Runs in VASP 6.6.1 with PBE+D3(BJ) gave the density and band gap of the 14 crystals that contain bromine listed in the table.

<table>
<tr><th>crystal</th><th>structure</th><th>density (g/cm³)</th><th>band gap (eV)</th></tr>
<tr><td>Be2BrCl3</td><td>Cm</td><td>2.4</td><td>6.074</td></tr>
<tr><td>RbKBr2O8</td><td>R3m</td><td>2.8</td><td>2.824</td></tr>
<tr><td>NaGaBr4</td><td>Cmcm</td><td>3.4</td><td>3.161</td></tr>
<tr><td>CaBr2</td><td>CdI2 type</td><td>3.5</td><td>4.401</td></tr>
<tr><td>Rb2SeBr3Cl3</td><td>R-3m</td><td>3.6</td><td>1.968</td></tr>
<tr><td>NbBr2Cl2</td><td>Cm</td><td>4.0</td><td>0.873</td></tr>
<tr><td>YTaBr5Cl3</td><td>P1</td><td>4.1</td><td>1.364</td></tr>
<tr><td>GaAgBr4</td><td>Cmcm</td><td>4.1</td><td>2.568</td></tr>
<tr><td>SbBr3</td><td>C2/m</td><td>4.4</td><td>2.183</td></tr>
<tr><td>In2BrN</td><td>R3m</td><td>5.7</td><td>0.577</td></tr>
<tr><td>ZrHf2TiBr4N4</td><td>Fmm2</td><td>5.9</td><td>1.388</td></tr>
<tr><td>ZrMoPBr</td><td>Pmm2</td><td>6.7</td><td>0.000</td></tr>
<tr><td>Bi4BrCl3O4</td><td>Amm2</td><td>7.8</td><td>2.487</td></tr>
<tr><td>WAsBr</td><td>P-6m2</td><td>9.8</td><td>0.000</td></tr>
</table>

A higher density tended to go with a smaller band gap in this table. One case ran the other way: Bi4BrCl3O4, with the higher density (7.8 g/cm³ against 4.0 g/cm³ for NbBr2Cl2), had a band gap of 2.487 eV, larger than the 0.873 eV of NbBr2Cl2.